This table summarises the change in volume per atom, substitution energy and distance to the site's neighbours of 11 nitrogen-doped crystals. The values are not measured but were calculated with SevenNet-l3i5 in SevenNet.

```
crystal    crystal structure                     defect  change in volume (%)  substitution energy (eV)  mean distance to neighbours (Å)
Al2AsP                   R3m  N-doped, cell of 28 atoms                  −4.3                     0.083                           1.9711
Nb2PC               P6_3/mmc  N-doped, cell of 32 atoms                  −0.4                    −0.745                           2.2466
Ta2NbC3                P-3m1  N-doped, cell of 24 atoms                  −0.3                    −0.769                           2.2833
TaC                rock salt  N-doped, cell of 32 atoms                  −0.2                    −0.776                           2.2892
MgSn2Se2S              P-3m1  N-doped, cell of 24 atoms                  −0.2                     2.234                           2.8297
Ba2TiTaO6             P4/mmm  N-doped, cell of 30 atoms                   0.4                     2.795                           1.8984
YScO3                    R32  N-doped, cell of 30 atoms                   0.4                     5.155                           2.2503
Ba2TiSnO6               P4mm  N-doped, cell of 40 atoms                   0.5                     4.892                           2.1024
GaInCdO4                Imma  N-doped, cell of 28 atoms                   0.6                     4.478                           2.1230
Sr2ZrHfO6               I4/m  N-doped, cell of 40 atoms                   0.6                     5.029                           2.0937
Bi2SO2                I4/mmm  N-doped, cell of 25 atoms                   1.6                     3.685                           2.2700
```

Of the crystals listed, N-doped YScO3 has the highest substitution energy, at 5.155 eV, and N-doped TaC the lowest substitution energy, at −0.776 eV. The change in volume per atom and the substitution energy rise together in most cases, though not in every pair of crystals. One departure concerns N-doped Bi2SO2 and N-doped YScO3. With a change in volume per atom of 1.6 %, N-doped Bi2SO2 exceeds N-doped YScO3 (0.4 %), while its substitution energy, at 3.685 eV, is lower than that of N-doped YScO3, at 5.155 eV. Another such case is that of N-doped TaC and N-doped Al2AsP. The change in volume per atom of N-doped TaC, −0.2 %, is larger than that of N-doped Al2AsP, −4.3 %, whereas the substitution energy of N-doped TaC (−0.776 eV) is lower than that of N-doped Al2AsP (0.083 eV). A mean substitution energy of 4.339 eV is found for the 6 crystals that contain oxygen, as against 0.005 eV for the rest of the table. These defects are neutral. In each case the energy is for atoms exchanged with the pure elements.